The lattice parameter c, bulk modulus and volume per atom reported here for 13 crystals with the wurtzite structure are calculated values. They were obtained with CP2K 2026.2, using PBEsol. The column for the mean atomic mass contains no calculated results, since this quantity is determined by the formula.

| crystal | c (Å) | bulk modulus (GPa) | mean atomic mass (u) | volume per atom (Å³) |
|---|---|---|---|---|
| WN | 6.39 | 321.73 | 99 | 11.530 |
| WC | 5.97 | 283.61 | 98 | 12.319 |
| AlN | 5.00 | 192.48 | 20 | 10.575 |
| BAs | 5.60 | 133.56 | 43 | 13.840 |
| SiGe | 6.51 | 76.80 | 50 | 21.835 |
| AlAs | 6.64 | 68.63 | 51 | 23.446 |
| GaAs | 6.63 | 65.81 | 72 | 23.229 |
| CdS | 6.74 | 61.21 | 72 | 25.076 |
| InAs | 7.11 | 54.29 | 95 | 28.799 |
| RhTe | 8.23 | 53.08 | 115 | 23.825 |
| CdSe | 7.06 | 51.70 | 96 | 28.594 |
| HgTe | 7.63 | 41.71 | 164 | 35.639 |
| InSb | 7.64 | 40.91 | 118 | 35.550 |

With 321.73 GPa, WN has the highest bulk modulus of all crystals in the table, whereas the bulk modulus of InSb is lowest, at 40.91 GPa. In general, a higher bulk modulus is accompanied by a smaller volume per atom. One deviation from the trend is found when WN is compared with AlN: with a higher bulk modulus (321.73 GPa against 192.48 GPa), WN nevertheless has a volume per atom that is larger (11.530 Å³ against 10.575 Å³). Along the series BAs 133.56 GPa, AlAs 68.63 GPa, GaAs 65.81 GPa, InAs 54.29 GPa, in which one element is replaced by the one below it in the same group, the bulk modulus decreases at each step.